Crystals that contain selenium: band gap and mean nearest-neighbour distance

Each row of the table is one of 8 crystals that contain selenium. The columns hold band gap and mean nearest-neighbour distance. These were obtained from calculations with BLYP in VASP.

| crystal | band gap (eV) | mean nearest-neighbour distance (Å) |
|---|---|---|
| YSe (zinc blende) | 0.0 | 2.81 |
| YSe (rock salt) | 0.0 | 2.94 |
| RbCa2AsSe (I-4m2) | 0.4 | 2.97 |
| Mg4TeSe2S (Cm) | 1.9 | 2.59 |
| Be2SeS (P-4m2) | 2.9 | 2.18 |
| Be4Se3S (P-43m) | 2.9 | 2.21 |
| Be4SeS3 (P-43m) | 3.0 | 2.16 |
| BeSe (zinc blende) | 3.0 | 2.27 |

As a rule, the mean nearest-neighbour distance is smaller in crystals whose band gap is larger. BeSe and Be2SeS are an example of an exception. Although the band gap of BeSe is larger, at 3.0 eV against 2.9 eV, its mean nearest-neighbour distance is larger, at 2.27 Å against 2.18 Å.